Table of calculated net spin moments per atom for crystals that contain sodium

Calculations with r2SCAN in VASP were carried out for 16 crystals that contain sodium. The table gives the resulting net spin moments per atom. The atomic positions and cell parameters were fixed at the result of a preceding relaxation with PBE+U. The mean atomic mass listed in the table is not a result of the calculations but follows directly from the chemical formula.

| crystal | structure | mean atomic mass (u) | net moment per atom (μB) |
|---|---|---|---|
| Na2SrV2O7 | I4/mmm | 28.96 | 0.00 |
| Na2Ti3CoO8 | R3 | 26.89 | 0.00 |
| Na2Co2C2O7 | Cc | 23.07 | 0.00 |
| Na2FeC2O6 | R-3 | 20.17 | 0.00 |
| Na3FeO3 | P2_1/c | 24.69 | 0.00 |
| Na3MnPtO4 | Cmcm | 42.55 | 0.00 |
| Na6Ti2CrF18 | P321 | 23.25 | 0.07 |
| Na2MgVF8 | I-4 | 22.77 | 0.08 |
| Na8Ni5O10 | Cm | 27.71 | 0.09 |
| NaVCoF6 | P321 | 27.43 | 0.11 |
| NaCrGa4O8 | Pmna | 34.42 | 0.21 |
| Na4LuCrO5 | Cmcm | 36.27 | 0.27 |
| NaLi5Mn3F18 | C2 | 20.91 | 0.33 |
| Na2MgMnF7 | Imma | 23.47 | 0.36 |
| Na2MnGe2O6 | Fdd2 | 31.11 | 0.45 |
| Na8Fe5O10 | Cm | 27.09 | 0.78 |

In this table, the mean atomic mass shows no clear dependence on the net spin moment per atom.